In the table, calculated values of the band gaps are given for 11 crystals of space group P3m1. The calculations were performed with GPAW at the PW91 level. Prior to these calculations, the structures were relaxed with PBEsol. Unlike the other quantities, the mean atomic mass follows from the composition alone and was not obtained from the calculations. Band gaps obtained with PW91 usually fall below the measured values.

| crystal | mean atomic mass (u) | band gap (eV) |
|---|---|---|
| ZrSiC2 | 35.83 | 0.439 |
| Al4CoCu3 | 44.69 | 0.000 |
| Ga3InN4 | 47.50 | 0.732 |
| BaTiS3 | 56.28 | 0.773 |
| Zn4TeS3 | 60.66 | 0.310 |
| AlCoRh | 62.94 | 0.000 |
| BaZrS3 | 64.95 | 1.279 |
| HfMoCN | 75.11 | 0.000 |
| GeSn2C | 80.52 | 0.000 |
| BaHfS3 | 82.40 | 1.469 |
| Co5Au4Sn3 | 119.89 | 0.000 |

A continuous increase of the band gap is found in the series BaTiS3 0.773 eV, BaZrS3 1.279 eV, BaHfS3 1.469 eV, where one element is successively replaced by the one below it in the same group. For the crystals listed, the mean atomic mass does not follow the band gap in any evident way. The mean band gap is 1.174 eV for the 3 crystals that contain barium and 0.185 eV for those that do not.